## Table of elastic constant C13 and elastic constant C44, crystals of space group I-4m2

For 7 crystals of space group I-4m2, the elastic constant C13 and elastic constant C44 were calculated with MACE-MPA-0 in MACE. The values are given below.

| crystal | C13 (GPa) | C44 (GPa) |
|---|---|---|
| WMoB2 | 317 | 246.8 |
| FePdB2 | 200 | 85.4 |
| Ga5As4P | 53 | 48.1 |
| AlIn2P3 | 64 | 47.5 |
| ZrHfSiSnO8 | 139 | 38.9 |
| ScBS3 | 35 | 27.8 |
| In3Sb2P | 39 | 26.3 |

A tendency is seen for the elastic constant C13 to be higher in crystals whose elastic constant C44 is higher. Ga5As4P and ZrHfSiSnO8 run against this. Ga5As4P has the higher elastic constant C44 (48.1 GPa against 38.9 GPa), but its elastic constant C13, 53 GPa, is lower than the 139 GPa of ZrHfSiSnO8. Mean elastic constant C44: 120.0 GPa for the 3 crystals that contain boron, 40.2 GPa for all others.